Distance to the site's neighbours and change in volume per atom in point defects in crystals that contain molybdenum

Here are 8 point defects in crystals that contain molybdenum, each with its distance to the site's neighbours and change in volume per atom as calculated by SevenNet-l3i5+D3(BJ). The calculations were run in SevenNet.

| crystal | crystal structure | defect | mean distance to neighbours (Å) | change in volume (%) |
|---|---|---|---|---|
| Mo2Te3Se | P3m1 | Br-doped, cell of 24 atoms | 2.63 | 0.962 |
| Mo4TeS7 | Pm | 25% Re | 2.49 | 0.390 |
| WMoTeS3 | P3m1 | Sb-doped, cell of 24 atoms | 2.82 | 0.364 |
| MoSnS4 | P-6m2 | 25% In | 2.57 | 0.304 |
| W2Mo2Se7S | Pm | P-doped, cell of 24 atoms | 2.42 | -0.591 |
| Mo2TeS3 | P3m1 | Se-doped, cell of 24 atoms | 2.54 | -0.859 |
| WMoS4 | R3m | Cr-doped, cell of 24 atoms | 2.32 | -1.017 |
| WMoSe2S2 | P3m1 | P-doped, cell of 24 atoms | 2.42 | -1.092 |

As a rule of thumb, the change in volume per atom follows the distance to the site's neighbours here. A crystal whose distance to the site's neighbours is larger mostly has a change in volume per atom that is larger. One exception is MoSnS4 with 25% In. Its distance to the site's neighbours of 2.57 Å is larger than the 2.49 Å of Mo4TeS7 with 25% Re, but its change in volume per atom, at 0.304 %, is smaller than that of Mo4TeS7 with 25% Re, at 0.390 %. The largest change in volume per atom belongs to Br-doped Mo2Te3Se (0.962 %), while P-doped WMoSe2S2 has the smallest (-1.092 %). The 4 crystals that contain tellurium have a mean change in volume per atom of 0.214 %, while the rest average -0.599 %.